Computed formation energy, band gap and mean nearest-neighbour distance for crystals that contain rubidium

Listed here are formation energy, band gap and mean nearest-neighbour distance for 10 crystals that contain rubidium. The values were obtained from calculations with PBE in the unnamed plane-wave code. Measured band gaps are usually larger than those calculated with PBE.

| crystal | formation energy (eV/atom) | band gap (eV) | mean nearest-neighbour distance (Å) |
|---|---|---|---|
| Rb2Li2AsBr (R3m) | -0.6854 | 0.33 | 2.995 |
| Rb2HgPdI6 (I4/mmm) | -0.8634 | 0.90 | 2.994 |
| CsRbHgPdI6 (P4_2/mmc) | -0.8876 | 0.96 | 2.996 |
| Rb3KNiHgO4 (Amm2) | -1.0957 | 1.32 | 2.235 |
| Rb2HfI6 (Fm-3m) | -1.3442 | 2.15 | 3.155 |
| Rb2TaCl6 (Fm-3m) | -1.6698 | 0.00 | 2.694 |
| RbKCl2 (P4/mmm) | -1.9860 | 4.88 | 3.277 |
| Rb2BrF (P4/mbm) | -2.1517 | 3.59 | 2.965 |
| Rb2ReF6 (P-3m1) | -2.5004 | 1.79 | 2.218 |
| RbTaO3 (Amm2) | -2.5621 | 2.53 | 2.117 |

In general, the band gap is smaller where the formation energy is higher. Not all crystals follow this pattern. For CsRbHgPdI6, the formation energy is -0.8876 eV/atom and thus higher than the -1.6698 eV/atom of Rb2TaCl6, while the band gap of CsRbHgPdI6 (0.96 eV) is larger than that of Rb2TaCl6 (0.00 eV).